This table holds volume per atom, elastic constant C44 and bulk modulus of 20 crystals of space group P4/mmm. None of it is measured. I calculated everything with MACE-MPA-0 in MACE. The mean atomic mass is not a calculated result. It follows from the formula.

| crystal | mean atomic mass (u) | volume per atom (Å³) | C44 (GPa) | bulk modulus (GPa) |
|---|---|---|---|---|
| CsSrI2Cl | 102.0 | 48.223 | 3 | 14 |
| Ti2AlGa | 48.1 | 15.907 | 112 | 125 |
| Ba4Zr3SnO12 | 56.7 | 15.252 | 77 | 144 |
| BaHf2PbO6 | 79.8 | 14.625 | 80 | 168 |
| Ta3Co2Cu | 120.7 | 14.466 | 81 | 181 |
| Hf2SnPbO6 | 77.9 | 14.299 | 59 | 171 |
| Ba2HfRuO6 | 65.0 | 14.212 | 82 | 164 |
| ZrGe2SnO6 | 45.1 | 13.795 | 38 | 157 |
| ZnCo2Sn | 75.5 | 13.480 | 79 | 149 |
| NbCo2Cu | 68.6 | 12.985 | 100 | 223 |
| Mn6InAuC2 | 66.5 | 12.612 | 79 | 134 |
| NdGdV2O6 | 49.9 | 12.107 | 25 | 187 |
| ZrNbN2 | 53.0 | 11.637 | 58 | 292 |
| Zn3CdO4 | 46.6 | 11.160 | 60 | 154 |
| Co5Si3Ge2 | 52.4 | 11.085 | 19 | 194 |
| GaCo6PdN2 | 55.8 | 10.466 | 61 | 222 |
| Fe4Co4CN | 48.5 | 10.439 | 94 | 207 |
| LaGeB12 | 24.4 | 10.276 | 13 | 190 |
| TaVC2 | 64.0 | 10.196 | 150 | 332 |
| NbCrCN | 42.7 | 9.972 | 77 | 210 |

Where the bulk modulus is higher, the volume per atom is mostly smaller. BaHf2PbO6 and Mn6InAuC2 go against this. BaHf2PbO6 has the higher bulk modulus (168 GPa against 134 GPa), yet its volume per atom is larger: 14.625 Å³ against 12.612 Å³. I see one more departure in Ta3Co2Cu and Zn3CdO4. Although Ta3Co2Cu has the higher bulk modulus at 181 GPa (Zn3CdO4: 154 GPa), the volume per atom of Ta3Co2Cu is larger, at 14.466 Å³ compared with 11.160 Å³ for Zn3CdO4. Mean bulk modulus: 242 GPa for the 3 crystals that contain niobium, 170 GPa for the rest. Of all entries, TaVC2 has the highest bulk modulus (332 GPa) and CsSrI2Cl the lowest (14 GPa).